For 15 crystals that contain aluminium, the table gives the elastic constant C11 and heat capacity at 300 K that VASP 6.6.1 yields at the PBEsol level.

| crystal | C11 (GPa) | isobaric heat capacity at 300 K (J/(K·mol of atoms)) |
|---|---|---|
| NbAlCu2 (Heusler) | 190 | 24.2 |
| AlGaAu (half-Heusler) | 129 | 24.1 |
| AlRu2W (Heusler) | 300 | 24.0 |
| ScAl (CsCl type) | 98 | 23.3 |
| Al3InSb4 (R3m) | 91 | 23.2 |
| Al2Ni (P-3m1) | 173 | 23.1 |
| GaAlAs2 (P3m1) | 130 | 22.7 |
| Al3Ni2 (P-3m1) | 257 | 22.4 |
| LiAl2Rh (Heusler) | 171 | 22.0 |
| AlInP2 (P3m1) | 128 | 21.8 |
| Li2AlPt (F-43m) | 118 | 21.7 |
| ScAlInN3 (P3m1) | 405 | 19.5 |
| BaAlGeH (P3m1) | 130 | 19.1 |
| BaAlSiH (P3m1) | 137 | 18.6 |
| AlGa2N3 (P3m1) | 376 | 17.0 |

Sorting by the elastic constant C11 leaves the heat capacity at 300 K without any clear pattern. The table places NbAlCu2 at the top in heat capacity at 300 K, with 24.2 J/(K·mol of atoms), and AlGa2N3 at the bottom, with 17.0 J/(K·mol of atoms). The elastic constant C11 barely separates AlGaAu (129 GPa) from BaAlGeH (130 GPa), yet their heat capacity at 300 K differs clearly, at 24.1 J/(K·mol of atoms) and 19.1 J/(K·mol of atoms).